For 10 films with (111) faces, we calculated the mean nearest-neighbour distance and work function with PBEsol, using SIESTA 5.4.2. The results are collected in the table below.

| crystal | crystal structure | film | mean nearest-neighbour distance (Å) | work function (eV) |
|---|---|---|---|---|
| Co3Ni2Cu3(111) | – | 8 Å, Co at the surface | 2.4421 | 5.034 |
| Ni2Cu3Ag3(111) | – | 8 Å, Ag at the surface | 2.4562 | 4.953 |
| NiRu2(111) | – | 13 Å, Ni at the surface | 2.5548 | 4.700 |
| Ru(111) | – | 13 Å, Ru at the surface | 2.6145 | 4.944 |
| Nb(111) | bcc | 9.4 Å | 2.6854 | 3.418 |
| Cd3Ge2(111) | – | 13 Å, Ge at the surface | 2.9835 | 4.253 |
| Cd3Sn2(111) | – | 13 Å, Sn at the surface | 3.0690 | 3.795 |
| Ca3La2Cd15(111) | – | 13 Å, La at the surface | 3.1085 | 2.577 |
| CaCd3(111) | – | 13 Å, Ca at the surface | 3.1267 | 2.955 |
| Sn(111) | fcc | 8.4 Å | 3.1786 | 3.601 |

Of all entries, Sn(111) shows the largest mean nearest-neighbour distance and Co3Ni2Cu3(111) the smallest, at 3.1786 Å and 2.4421 Å respectively. A larger mean nearest-neighbour distance is mostly accompanied by a smaller work function in this set, though not in every case. An example that departs from the trend is Cd3Sn2(111). Its mean nearest-neighbour distance of 3.0690 Å lies above the 2.6854 Å of Nb(111), yet its work function is larger: 3.795 eV against 3.418 eV. One more departure from the trend concerns Sn(111) and Ca3La2Cd15(111), where the crystal with the larger mean nearest-neighbour distance, Sn(111) at 3.1786 Å against 3.1085 Å, does not have the expected work function: its value of 3.601 eV is larger than the 2.577 eV found for Ca3La2Cd15(111).